# Computed effective electron mass and band gap for a set of crystals of space group P4/mmm that contain oxygen

The following table summarises calculated effective electron mass and band gap for 10 crystals of space group P4/mmm that contain oxygen, obtained with SCAN in VASP. Structural relaxation had been carried out with PBE before the properties were calculated. The mean atomic mass listed in the table is obtained from the formula, not from the calculations.

\begin{tabular}{lrrr}
\hline
crystal & mean atomic mass (u) & electron mass (mₑ) & band gap (eV) \\
\hline
BaTiAl2O6 & 34 & 1.07 & 0.58 \\
Mg2ZrSnO6 & 35 & 0.29 & 1.21 \\
BaCaSn2O6 & 51 & 0.19 & 1.45 \\
LaHf2AgO6 & 70 & 0.47 & 1.99 \\
BaZrAl2O6 & 38 & 0.67 & 2.07 \\
TiSnPb2O6 & 68 & 0.80 & 2.19 \\
Ca2ZrSnO6 & 39 & 0.33 & 3.21 \\
BaHf2SnO6 & 71 & 0.85 & 3.45 \\
BaHf2PbO6 & 80 & 0.84 & 3.63 \\
BaCaHf2O6 & 63 & 0.49 & 4.08 \\
\hline
\end{tabular}

The mean atomic mass and the band gap broadly rise together. Where the mean atomic mass is higher, the band gap is usually larger too. The trend does not hold for every pair. For LaHf2AgO6 the mean atomic mass is 70 u, higher than the 39 u of Ca2ZrSnO6, but the band gap of LaHf2AgO6 is 1.99 eV, which is smaller than the 3.21 eV found for Ca2ZrSnO6.